Table of change in volume per atom and distance to the site's neighbours, point defects in crystals that contain copper

All values below are calculated results, not measurements: change in volume per atom and distance to the site's neighbours of 17 point defects in crystals that contain copper, obtained with PBEsol using the unnamed plane-wave code.

| crystal | crystal structure | defect | change in volume (%) | mean distance to neighbours (Å) |
|---|---|---|---|---|
| CuInS2 | I-42d | 10% Ga | −1.3 | 2.318 |
| CdCu2GeSe4 | I-42m | P-doped, cell of 32 atoms | −1.0 | 2.305 |
| TlCu2Te2 | I4/mmm | 10% Ni | −0.9 | 2.634 |
| Mg2GaCuSe4 | I-42m | S-doped, cell of 40 atoms | −0.8 | 2.376 |
| Mg6CuSb | Amm2 | 2.08% In | −0.3 | 3.105 |
| Cu2ZnSnSe4 | I-42m | 12.5% Ge | −0.1 | 2.463 |
| TiAlCu2 | Heusler | Ge-doped, cell of 32 atoms | 0.0 | 2.611 |
| HfCu2Se3 | C2/m | Cl-doped, cell of 24 atoms | 0.0 | 2.808 |
| In4CuAg | I422 | 12.5% Mg | 0.4 | 2.872 |
| MgCu2O3 | Pmmn | F-doped, cell of 48 atoms | 0.5 | 2.083 |
| InCuSe2 | I-42d | Tl-doped, cell of 32 atoms | 0.6 | 2.697 |
| Ni7Cu | Fm-3m | Zn-doped, cell of 32 atoms | 0.6 | 2.484 |
| Cu2O | Pn-3m | Pt-doped, cell of 24 atoms | 1.2 | 2.014 |
| CuSbS2 | Pnma | 6.25% I | 2.2 | 2.656 |
| CaCu2O3 | Pmmn | Cl-doped, cell of 48 atoms | 2.4 | 2.107 |
| SrCuO2 | P4/mmm | In-doped, cell of 32 atoms | 2.5 | 2.069 |
| GaCuTe2 | I-42d | 25% Sn, +2% biaxial strain in the (001) plane | 3.1 | 2.901 |

In this set, change in volume per atom does not follow distance to the site's neighbours in any clear way.